Films with (11-20) faces, electron affinity, ionisation energy and minimum direct gap

This entry lists 15 films with (11-20) faces together with their electron affinity, ionisation energy and minimum direct gap, which I obtained from RPBE calculations in VASP 6.6.1. The geometries come from an earlier relaxation with PBE.

| crystal | crystal structure | film | electron affinity (eV) | ionisation energy (eV) | minimum direct gap (eV) |
|---|---|---|---|---|---|
| GaAlSb2(11-20) | R3m | 4.4 Å | 3.686 | 4.9 | 1.416 |
| SiGe5(11-20) | P3m1 | 8.1 Å, H-capped | 3.359 | 4.5 | 1.323 |
| MgZnSeS(11-20) | P3m1 | 8.1 Å | 3.323 | 6.0 | 2.699 |
| GaAs(11-20) | wurtzite | 10.1 Å | 3.853 | 5.0 | 1.178 |
| YAlO3(11-20) | R-3c | 10.6 Å | 2.238 | 6.3 | 4.082 |
| AlInAsP(11-20) | P3m1 | 10.3 Å | 3.834 | 5.1 | 1.444 |
| InBP2(11-20) | R3m | 7.4 Å | 4.263 | 4.9 | 0.839 |
| Cd2TeSe(11-20) | P3m1 | 4.5 Å | 3.438 | 5.6 | 2.200 |
| AlGa2N3(11-20) | P3m1 | 6.4 Å | 3.775 | 5.6 | 1.890 |
| AlInCdO4(11-20) | R3m | 8.4 Å | 4.447 | 5.7 | 1.248 |
| Ga2SbAs(11-20) | R3m | 8.5 Å | 3.834 | 4.7 | 0.893 |
| SrCaBr4(11-20) | R-3m | 7.8 Å | 2.028 | 5.6 | 3.551 |
| SiGe2Pb(11-20) | R3m | 4.2 Å | 4.199 | 4.6 | 0.652 |
| BeGeAs2(11-20) | R3m | 7.7 Å | 4.574 | 4.9 | 0.664 |
| GeSn2C(11-20) | R3m | 4.0 Å | 3.880 | 4.4 | 0.620 |

On the whole, the electron affinity is smaller where the minimum direct gap is larger. An exception I find is AlGa2N3(11-20), whose minimum direct gap (1.890 eV) is larger than that of SiGe5(11-20) (1.323 eV) while its electron affinity (3.775 eV) is larger than that of SiGe5(11-20) (3.359 eV). I see the same kind of exception for AlInCdO4(11-20) and GeSn2C(11-20). With 1.248 eV, AlInCdO4(11-20) has a larger minimum direct gap than GeSn2C(11-20) with 0.620 eV, but its electron affinity of 4.447 eV is larger than the 3.880 eV of GeSn2C(11-20). YAlO3(11-20) has the largest minimum direct gap in the table, 4.082 eV, and GeSn2C(11-20) the smallest, 0.620 eV. I get a mean minimum direct gap of 0.815 eV for the 4 crystals that contain germanium and 1.949 eV for the remaining ones.